This table covers 6 crystals of two elements. Its columns give the band gaps. The numbers come from DD-PBE0 calculations run in the unnamed plane-wave code. Before these calculations, the structures were relaxed. The method used for that step was r2SCAN+D3(BJ). The mean atomic mass is not a calculated result. It follows directly from the chemical formula.

| crystal | structure | band gap (eV) | mean atomic mass (u) |
|---|---|---|---|
| ZrS2 | R-3m | 1.65 | 52 |
| ZrS2 | CdI2 type | 1.54 | 52 |
| HfS2 | CdI2 type | 1.79 | 81 |
| ZrSe2 | R-3m | 0.85 | 83 |
| Bi2Se3 | R3m | 0.51 | 131 |
| Bi2Te3 | R3m | 0.51 | 160 |

Some crystals contain sulfur. There are 3 of them. On average, their band gap is 1.66 eV. For the others, the average is 0.62 eV. There is a tendency in the table. Crystals with a larger band gap generally show a lower mean atomic mass. It holds for most crystals, but not necessarily for all. Not every crystal follows this trend. Compare HfS2 with ZrS2 (CdI2 type). HfS2 has the larger band gap of the two, 1.79 eV against 1.54 eV. Yet its mean atomic mass is higher, 81 u against 52 u.